Point defects in crystals that contain arsenic: calculated distance to the site's neighbours, density of states near the Fermi level and change in volume per atom

For 9 point defects in crystals that contain arsenic, the distance to the site's neighbours, density of states near the Fermi level and change in volume per atom were calculated with GPAW 26.7.0 at the PBEsol level. The results are given in the table.

<table>
<tr><th>crystal</th><th>crystal structure</th><th>defect</th><th>mean distance to neighbours (Å)</th><th>DOS within 0.4 eV of the Fermi level (states/eV per atom)</th><th>change in volume (%)</th></tr>
<tr><td>ZrCuSiAs</td><td>P4/nmm</td><td>Ta-doped, cell of 32 atoms</td><td>2.7073</td><td>0.23</td><td>-0.783</td></tr>
<tr><td>CdSn2As2</td><td>R-3m</td><td>14.3% Mg</td><td>2.8426</td><td>0.31</td><td>-0.129</td></tr>
<tr><td>Mg6SnAs</td><td>Amm2</td><td>16.7% Ag</td><td>3.0660</td><td>0.33</td><td>-6.378</td></tr>
<tr><td>ScAl2As3</td><td>P-6m2</td><td>25% Pb</td><td>3.1459</td><td>0.40</td><td>7.692</td></tr>
<tr><td>ZrTiAs2</td><td>P-6m2</td><td>P-doped, cell of 32 atoms</td><td>2.6901</td><td>0.43</td><td>-0.520</td></tr>
<tr><td>In3AsP2</td><td>P-3m1</td><td>8.33% Cd</td><td>2.7550</td><td>0.46</td><td>-0.478</td></tr>
<tr><td>NaLiFe2As2</td><td>P4mm</td><td>P-doped, cell of 24 atoms</td><td>2.1943</td><td>0.59</td><td>-1.278</td></tr>
<tr><td>MoAs</td><td>I4_1md</td><td>25% P, +0.5% biaxial strain in the (001) plane</td><td>2.4965</td><td>0.65</td><td>-1.970</td></tr>
<tr><td>SrFe2As2</td><td>I4/mmm</td><td>10% Sn</td><td>2.4768</td><td>0.73</td><td>0.581</td></tr>
</table>

Within this table, the distance to the site's neighbours shows no recognisable trend with the change in volume per atom. The change in volume per atom ranges from -6.378 % for Mg6SnAs with 16.7% Ag to 7.692 % for ScAl2As3 with 25% Pb.